The table lists 13 point defects in crystals that contain nitrogen. For each crystal it gives the density of states near the Fermi level and maximum shift of a host atom. All values were calculated with PBEsol in VASP 6.6.1.

| crystal | crystal structure | defect | DOS within 0.4 eV of the Fermi level (states/eV per atom) | max. shift of a host atom (Å) |
|---|---|---|---|---|
| YSc2N3 | P-3m1 | H interstitial, cell of 37 atoms | 0.07 | 0.1 |
| AlGa3As2N2 | Cmm2 | N-on-As antisite, cell of 32 atoms | 0.11 | 0.4 |
| Nb2WCN2 | P3m1 | N-on-C antisite, cell of 24 atoms | 0.13 | 0.0 |
| Nb2VN3 | R32 | V-on-Nb antisite, cell of 24 atoms | 0.21 | 0.0 |
| ZrHf2CN2 | P3m1 | N interstitial, cell of 25 atoms | 0.23 | 0.2 |
| ZrHfN2 | P4/mmm | Hf vacancy, −0.8% biaxial strain in the (001) plane, cell of 31 atoms | 0.29 | 0.1 |
| Zr4CN3 | Pm-3m | C vacancy, cell of 31 atoms | 0.33 | 0.1 |
| ZrHf2TiN4 | R3m | Ti-on-Hf antisite (site 2 of 2), cell of 32 atoms | 0.35 | 0.0 |
| WN | P6_3/mmc | N vacancy, cell of 31 atoms | 0.36 | 0.0 |
| ZrMoN2 | P-6m2 | N vacancy (next to 3 Mo and 2 Zr), cell of 31 atoms | 0.45 | 0.1 |
| VMoN2 | P-3m1 | Mo-on-V antisite, cell of 36 atoms | 0.45 | 0.0 |
| WMoN2 | P3m1 | Mo vacancy, cell of 35 atoms | 0.54 | 0.2 |
| Ba3NaN | P6_3/mmc | B interstitial, cell of 31 atoms | 0.83 | 1.1 |

In this table, the maximum shift of a host atom and the density of states near the Fermi level show no clear relation. The mean density of states near the Fermi level is 0.48 states/eV per atom for the 3 crystals that contain molybdenum. It is 0.29 states/eV per atom for the others. The B interstitial in Ba3NaN has the highest density of states near the Fermi level in the table, at 0.83 states/eV per atom. The H interstitial in YSc2N3 has the lowest, at 0.07 states/eV per atom.